## Computed lattice parameter a, density and band gap for crystals of space group Imm2 that contain phosphorus

For 15 crystals of space group Imm2 that contain phosphorus I computed the lattice parameter a, density and band gap with PBEsol. The calculations were carried out in CP2K, and the table summarizes the results. The mean atomic mass follows from the formula and does not depend on the calculations.

| crystal | a (Å) | mean atomic mass (u) | density (g/cm³) | band gap (eV) |
|---|---|---|---|---|
| TaNbAsP | 3.355 | 95 | 9.588 | 0.00 |
| In5As4P | 4.308 | 90 | 5.328 | 0.00 |
| TaNbP2 | 3.314 | 84 | 8.938 | 0.00 |
| GaSb2As2P | 3.991 | 82 | 5.425 | 0.00 |
| GaIn2As2P | 4.155 | 80 | 5.163 | 0.00 |
| Nb2AsP | 3.374 | 73 | 7.277 | 0.00 |
| Ga2InAs2P | 4.077 | 73 | 5.046 | 0.29 |
| AlIn4P5 | 4.117 | 64 | 4.321 | 0.86 |
| AlIn2P3 | 4.075 | 58 | 4.046 | 1.19 |
| Ga2InP3 | 3.951 | 58 | 4.376 | 1.07 |
| Al6GaAs6P | 4.030 | 51 | 3.662 | 1.34 |
| Al5As4P | 4.016 | 47 | 3.378 | 1.37 |
| In2B3PN4 | 3.008 | 35 | 5.515 | 0.00 |
| Ga2B3PN4 | 2.921 | 26 | 4.692 | 0.90 |
| Al2B3PN4 | 2.899 | 17 | 3.261 | 0.74 |

Along Al2B3PN4 0.74 eV, Ga2B3PN4 0.90 eV, In2B3PN4 0.00 eV, where one element descends its group, the band gap follows no single direction. Crystals with a higher density tend to have a smaller band gap, although the trend is not strict. An exception is AlIn2P3: its density of 4.046 g/cm³ is higher than that of Al2B3PN4 (3.261 g/cm³), but its band gap is larger, 1.19 eV compared with 0.74 eV.